## Table of calculated mean nearest-neighbour distance and maximum zone-centre phonon frequency without LO shift: crystals that contain aluminium

The values in this table come from PBE calculations in VASP and cover the mean nearest-neighbour distance and maximum zone-centre phonon frequency without LO shift of 11 crystals that contain aluminium.

\begin{tabular}{lrr}
\hline
crystal & mean nearest-neighbour distance (Å) & max. phonon at Γ, no LO shift (cm⁻¹) \\
\hline
TaAl (WC type) & 2.87 & 326 \\
ZnAl3 (Cu3Au type) & 2.84 & 290 \\
NbAl5 (P6\_322) & 2.81 & 359 \\
AlGaIn2Sb4 (R3m) & 2.74 & 301 \\
AlCu3 (P4/mmm) & 2.60 & 285 \\
NbMnAlCo (F-43m) & 2.57 & 324 \\
Al2Ga3As5 (R3m) & 2.48 & 366 \\
AlGa6As5P2 (Cm) & 2.44 & 402 \\
Al2InP2N (P3m1) & 2.27 & 513 \\
AlNi3C (Pm-3m) & 2.04 & 633 \\
NbAlSi2O8 (I-4m2) & 1.69 & 1013 \\
\hline
\end{tabular}

A higher maximum zone-centre phonon frequency without LO shift tends to go with a smaller mean nearest-neighbour distance in this table. The tendency does not hold between TaAl and AlCu3: the maximum zone-centre phonon frequency without LO shift is 326 cm⁻¹ for TaAl and 285 cm⁻¹ for AlCu3, but the mean nearest-neighbour distance is 2.87 Å for TaAl and 2.60 Å for AlCu3, so TaAl has the larger mean nearest-neighbour distance.